This section treats 14 crystals that contain antimony. The table gives their density and longitudinal speed of sound, each computed with MACE-MPA-0+D3(BJ) in MACE 0.3.16.

| crystal | structure | density (g/cm³) | longitudinal speed of sound (km/s) |
|---|---|---|---|
| AlGa2SbAs2 | Imm2 | 4.92 | 4.617 |
| In3Sb3Te4SeS4 | Cm | 5.84 | 2.838 |
| Al3In3Sb5As | Pmm2 | 5.03 | 4.036 |
| Ga2In2Sb3As | R3m | 5.56 | 3.790 |
| GaIn3Sb4 | P-43m | 5.64 | 3.578 |
| Al6Sb5P | Cm | 4.09 | 4.931 |
| AlTlSb2 | P-4m2 | 6.05 | 3.491 |
| Bi2Sb2Te5S | C2/m | 7.00 | 2.869 |
| LiInBiSb7Te14 | Pm | 6.64 | 3.044 |
| In4SbP3 | P-43m | 5.00 | 4.355 |
| Bi5SbTe4S5 | Cm | 6.94 | 2.807 |
| GaAlSb2 | P3m1 | 4.90 | 4.336 |
| AlGa3In2Sb6 | Cm | 5.42 | 3.913 |
| AlGaIn8Sb10 | Cm | 5.54 | 3.592 |

A higher longitudinal speed of sound tends to go with a lower density in this table. LiInBiSb7Te14 and In3Sb3Te4SeS4 depart from the trend. With a longitudinal speed of sound of 3.044 km/s, LiInBiSb7Te14 exceeds In3Sb3Te4SeS4 (2.838 km/s), yet the density of LiInBiSb7Te14, 6.64 g/cm³, is higher than that of In3Sb3Te4SeS4, 5.84 g/cm³. The mean density is 6.86 g/cm³ among the 3 crystals that contain bismuth and 5.27 g/cm³ among the others. For the density, Bi2Sb2Te5S marks the upper end of the table at 7.00 g/cm³, and Al6Sb5P marks the lower end at 4.09 g/cm³.